The table below lists the maximum shift of a host atom, defect formation energy and outward shift of the neighbours I have calculated so far for 17 calcium vacancies, using SevenNet-l3i5 in SevenNet.

<table>
<tr><th>crystal</th><th>crystal structure</th><th>defect</th><th>max. shift of a host atom (Å)</th><th>defect formation energy (eV)</th><th>mean outward shift of neighbours (Å)</th></tr>
<tr><td>Ca3PbF8</td><td>P4/mmm</td><td>Ca vacancy (site 2 of 2), cell of 23 atoms</td><td>0.60</td><td>10.98</td><td>0.18</td></tr>
<tr><td>CaZnF4</td><td>I4_1/a</td><td>Ca vacancy, cell of 23 atoms</td><td>0.48</td><td>13.10</td><td>0.28</td></tr>
<tr><td>CaPd2</td><td>cubic Laves</td><td>Ca vacancy, cell of 23 atoms</td><td>0.47</td><td>0.09</td><td>−0.07</td></tr>
<tr><td>CaPbF4</td><td>R-3m</td><td>Ca vacancy, −1% biaxial strain in the (0001) plane, cell of 23 atoms</td><td>0.45</td><td>10.21</td><td>0.39</td></tr>
<tr><td>CsCaF3</td><td>cubic perovskite</td><td>Ca vacancy, cell of 34 atoms</td><td>0.32</td><td>12.19</td><td>0.19</td></tr>
<tr><td>CaClF</td><td>P6_3/mmc</td><td>Ca vacancy, cell of 23 atoms</td><td>0.28</td><td>9.44</td><td>0.28</td></tr>
<tr><td>CaSc2CO2</td><td>I4/mmm</td><td>Ca vacancy, cell of 29 atoms</td><td>0.27</td><td>2.84</td><td>0.27</td></tr>
<tr><td>Ca6SeSO4</td><td>P-3m1</td><td>Ca vacancy (next to 3 O and 3 S), cell of 35 atoms</td><td>0.25</td><td>4.93</td><td>0.13</td></tr>
<tr><td>CaCN2</td><td>R-3m</td><td>Ca vacancy, cell of 31 atoms</td><td>0.24</td><td>6.43</td><td>0.23</td></tr>
<tr><td>CaF2</td><td>fluorite</td><td>Ca vacancy, cell of 47 atoms</td><td>0.24</td><td>1.40</td><td>0.24</td></tr>
<tr><td>SrCaTi2O6</td><td>I-42m</td><td>Ca vacancy, cell of 39 atoms</td><td>0.23</td><td>8.07</td><td>0.19</td></tr>
<tr><td>CaCd3O4</td><td>P4/mmm</td><td>Ca vacancy, cell of 31 atoms</td><td>0.20</td><td>7.19</td><td>0.14</td></tr>
<tr><td>CaAl2</td><td>cubic Laves</td><td>Ca vacancy, cell of 23 atoms</td><td>0.14</td><td>0.85</td><td>−0.01</td></tr>
<tr><td>CaPd3O4</td><td>Pm-3n</td><td>Ca vacancy, cell of 31 atoms</td><td>0.11</td><td>6.16</td><td>0.11</td></tr>
<tr><td>CaSe</td><td>rock salt</td><td>Ca vacancy, cell of 31 atoms</td><td>0.08</td><td>1.54</td><td>0.08</td></tr>
<tr><td>Ca2Ge2Sn</td><td>P4/mbm</td><td>Ca vacancy, cell of 29 atoms</td><td>0.07</td><td>2.23</td><td>−0.02</td></tr>
<tr><td>CaCo2P2</td><td>I4/mmm</td><td>Ca vacancy, cell of 24 atoms</td><td>0.02</td><td>2.71</td><td>0.00</td></tr>
</table>

Of the crystals in the table, the Ca vacancy in CaPbF4 has the largest outward shift of the neighbours (0.39 Å) and the Ca vacancy in CaPd2 the smallest outward shift of the neighbours (−0.07 Å). As far as I can see, the defect formation energy tends to follow the outward shift of the neighbours: where the outward shift of the neighbours is larger, the defect formation energy is usually higher too. The trend does not hold for the Ca vacancy in CaF2 and the Ca vacancy in CaPd3O4. Although the outward shift of the neighbours of the Ca vacancy in CaF2 is larger (0.24 Å compared with 0.11 Å), its defect formation energy of 1.40 eV is lower than the 6.16 eV of the Ca vacancy in CaPd3O4. The same kind of exception appears for the Ca vacancy in CaSc2CO2 and the Ca vacancy in Ca3PbF8. With 0.27 Å, the outward shift of the neighbours of the Ca vacancy in CaSc2CO2 is larger than the 0.18 Å of the Ca vacancy in Ca3PbF8, yet the defect formation energy of the Ca vacancy in CaSc2CO2, 2.84 eV, is lower than that of the Ca vacancy in Ca3PbF8, 10.98 eV. The mean outward shift of the neighbours differs between the two groups, at 0.26 Å for the 6 crystals that contain fluorine and 0.10 Å for all others. Each defect here is neutral, and its energy assumes that atoms are exchanged with the pure elements.